For 10 crystals that contain indium, the table gives the effective hole mass and mean nearest-neighbour distance that LDA calculations in VASP 6.6.1 yield. Some of these crystals exist only on paper, and calculations like these cannot show whether all of them can be made.

\begin{tabular}{lrr}
\hline
crystal & hole mass (mₑ) & mean nearest-neighbour distance (Å) \\
\hline
AlInO3 (R3c) & 2.716 & 1.92 \\
AlInCdO4 (R3m) & 2.414 & 1.98 \\
GaInCdO4 (R3m) & 1.032 & 2.02 \\
YInN2 (I4\_1/amd) & 0.606 & 2.28 \\
Al5InN6 (P4/mmm) & 0.439 & 1.98 \\
GaIn2P3 (Cc) & 0.154 & 2.40 \\
AlInCu2Te4 (I-4) & 0.139 & 2.57 \\
AlGa2InAs4 (Cm) & 0.086 & 2.45 \\
In6AsP5 (P-4m2) & 0.085 & 2.54 \\
Ga3In2As3P2 (R3m) & 0.082 & 2.43 \\
\hline
\end{tabular}

The effective hole mass and the mean nearest-neighbour distance tend to move in opposite directions: a larger effective hole mass usually comes with a smaller mean nearest-neighbour distance. Compare AlInCu2Te4 with Ga3In2As3P2: the effective hole mass is 0.139 mₑ for AlInCu2Te4 and 0.082 mₑ for Ga3In2As3P2, while the mean nearest-neighbour distance is 2.57 Å and 2.43 Å. So the crystal with the larger effective hole mass here has the larger mean nearest-neighbour distance.

Crystals that contain oxygen, 3 in this table, reach a mean effective hole mass of 2.054 mₑ, while the others average 0.227 mₑ. The smallest effective hole mass belongs to Ga3In2As3P2 (0.082 mₑ), the largest effective hole mass to AlInO3 (2.716 mₑ).